For 8 crystals that contain yttrium, the density of states near the Fermi level and mean nearest-neighbour distance were calculated with r2SCAN, using GPAW 26.7.0. The results are given in the table below. The mean atomic mass is not a result of the calculations, but follows directly from the formula.

```
crystal,structure,DOS within 0.2 eV of the Fermi level (states/eV per atom),mean atomic mass (u),mean nearest-neighbour distance (Å)
Y3TlP4,Pm-3m,0.2,74.37,2.848
KYNb2O6,I-42m,0.4,40.98,2.120
BaYCu2O5,P4/mmm,0.4,48.15,2.100
YAu,CsCl type,0.5,142.94,3.104
YMg2SbC,P4/mmm,0.1,54.26,2.457
YCd,CsCl type,0.9,100.66,3.232
YRh2Ge2,I4/mmm,0.5,88.00,2.590
YSb,rock salt,0.1,105.33,3.102
```

- The table shows a tendency for the mean nearest-neighbour distance to be larger in crystals whose mean atomic mass is higher.
- One exception concerns BaYCu2O5 and KYNb2O6. The mean atomic mass is higher for BaYCu2O5 (48.15 u) than for KYNb2O6 (40.98 u), while the mean nearest-neighbour distance of BaYCu2O5, at 2.100 Å, is smaller than that of KYNb2O6, at 2.120 Å.
- The mean nearest-neighbour distance is largest for YCd, at 3.232 Å, and smallest for BaYCu2O5, at 2.100 Å.